The table below lists the calculated volume per atom and band gap of 19 crystals that contain gallium. All values were obtained with r2SCAN+D3(BJ) in VASP 6.6.1.

| crystal | structure | volume per atom (Å³) | band gap (eV) |
|---|---|---|---|
| GaInTe2 | R3m | 33.109 | 0.5 |
| Ga2InBi2Sb | P3m1 | 32.690 | 0.0 |
| GaTlTeSe | P-6m2 | 30.762 | 0.0 |
| GaTe | P6_3/mmc | 30.401 | 0.5 |
| GaTlTeSe | P6_3mc | 30.391 | 0.0 |
| Ga2In2Sb3P | Amm2 | 29.120 | 0.0 |
| GaInTe2 | P4/mmm | 27.378 | 0.0 |
| Ga5SbTe7Se2 | P3m1 | 26.633 | 0.0 |
| GaInSe3 | P6_3/mmc | 24.528 | 0.0 |
| GaInAsP | P3m1 | 23.901 | 0.6 |
| AlGa2InAs4 | R3m | 23.823 | 0.8 |
| Ga3SbP2 | P3m1 | 22.610 | 0.2 |
| GaAuSeS | Cm | 22.315 | 0.0 |
| GaS | P-6m2 | 21.434 | 1.9 |
| Ga2AsP | P3m1 | 21.173 | 1.3 |
| AlGaPN | Pmm2 | 14.942 | 0.0 |
| GaB5As6 | Pmm2 | 14.832 | 0.5 |
| AlGa2AsN2 | P3m1 | 14.157 | 0.0 |
| GaB3P2N2 | Cm | 12.177 | 0.0 |

Among these crystals, GaInTe2 (R3m) has the largest volume per atom at 33.109 Å³, while GaB3P2N2 has the smallest at 12.177 Å³. Across these crystals, knowing the band gap says little about the volume per atom. Averaged over the 3 crystals that contain nitrogen, the volume per atom is 13.759 Å³, compared with 25.944 Å³ for the remaining ones. Calculations of this kind do not show whether all of these crystals can be made, and some of them exist only on paper.